**Films that contain lithium, calculated surface energy, minimum direct gap and ionisation energy**

We calculated surface energy, minimum direct gap and ionisation energy for 14 films that contain lithium with PBEsol. VASP was used for all runs. The results are listed below.

```
crystal         crystal structure    film  surface energy (J/m²)  minimum direct gap (eV)  ionisation energy (eV)
LiGeBO4(100)                  I-4   4.5 Å                    1.4                    2.320                    7.23
CaLi2SiO4(100)              I-42m  10.1 Å                    1.0                    3.919                    6.88
Li4BrCl3(010)                C2/m   3.6 Å                    0.3                    4.997                    6.83
LiBeBO3(010)                  P-1  11.9 Å                    1.3                    4.760                    6.11
Li3PS4(100)                 I-42m  11.1 Å                    0.5                    2.288                    5.72
LiSi2N3(110)               Cmc2_1   4.6 Å                    1.8                    3.484                    5.28
Li5AlO4(010)                 Pmmn   9.6 Å                    1.0                    3.282                    4.90
Li2HfO3(010)                 C2/c   4.5 Å                    3.0                    2.181                    4.86
LiYO2(010)                 P2_1/c  12.2 Å                    1.4                    3.044                    4.57
Li2Se(111)           antifluorite  13.7 Å                    0.3                    3.188                    4.53
Li2SnN2(11-20)              P-3m1   8.1 Å                    1.6                    0.708                    4.33
Li2PdO2(010)                 Immm   5.7 Å                    0.7                    1.432                    4.15
Li9BiSb2(001)                Immm   6.9 Å                    0.6                    0.402                    3.98
KNaLi2Te2(110)               Pmma   4.6 Å                    0.3                    2.136                    3.97
```

LiGeBO4(100) and KNaLi2Te2(110) mark the two ends of the ionisation energy range. The value is 7.23 eV for LiGeBO4(100) and 3.97 eV for KNaLi2Te2(110). Where the ionisation energy is higher, the minimum direct gap is mostly larger too. Compare LiGeBO4(100) with LiSi2N3(110). The ionisation energy is 7.23 eV for LiGeBO4(100) and 5.28 eV for LiSi2N3(110). The minimum direct gap is 2.320 eV for LiGeBO4(100) and 3.484 eV for LiSi2N3(110), so LiGeBO4(100) has the smaller minimum direct gap despite its higher ionisation energy.